# Lattice parameter a, Young's modulus, linear thermal expansion coefficient at 300 K and heat capacity at 300 K in a set of crystals with the half-Heusler structure that contain germanium

This table reports calculated lattice parameter a, Young's modulus, linear thermal expansion coefficient at 300 K and heat capacity at 300 K for 10 crystals with the half-Heusler structure that contain germanium. The calculations were made with PET-OMAD-S in UPET.

```
crystal  a (Å)  Young's modulus (GPa)  linear thermal expansion at 300 K (×10⁻⁶/K)  isobaric heat capacity at 300 K (J/(K·mol of atoms))
TiNiGe   5.594                  209.2                                            9                                                  22.9
HfNiGe   5.793                  187.7                                            8                                                  23.6
HfPtGe   6.105                  156.2                                            7                                                  24.1
ZrPtGe   6.133                  155.7                                            7                                                  23.8
TiPtGe   5.917                  155.3                                            7                                                  23.4
LiAlGe   5.956                  105.7                                           13                                                  22.3
ScAuGe   6.197                  104.5                                           10                                                  23.9
LiGaGe   5.938                   89.1                                           19                                                  23.3
LiInGe   6.291                   75.9                                           20                                                  24.0
NaAlGe   6.310                   73.5                                           21                                                  23.9
```

NaAlGe has the largest lattice parameter a in the table, at 6.310 Å, while TiNiGe has the smallest, at 5.594 Å. Crystals with a higher Young's modulus mostly have a smaller lattice parameter a. The tendency does not hold for ZrPtGe and LiGaGe. The Young's modulus is 155.7 GPa for ZrPtGe and 89.1 GPa for LiGaGe, so it is higher for ZrPtGe, whereas the lattice parameter a of ZrPtGe (6.133 Å) is larger than that of LiGaGe (5.938 Å). For LiAlGe 5.956 Å, LiGaGe 5.938 Å, LiInGe 6.291 Å, which varies only one element down a group of the periodic table, the lattice parameter a changes direction along the way.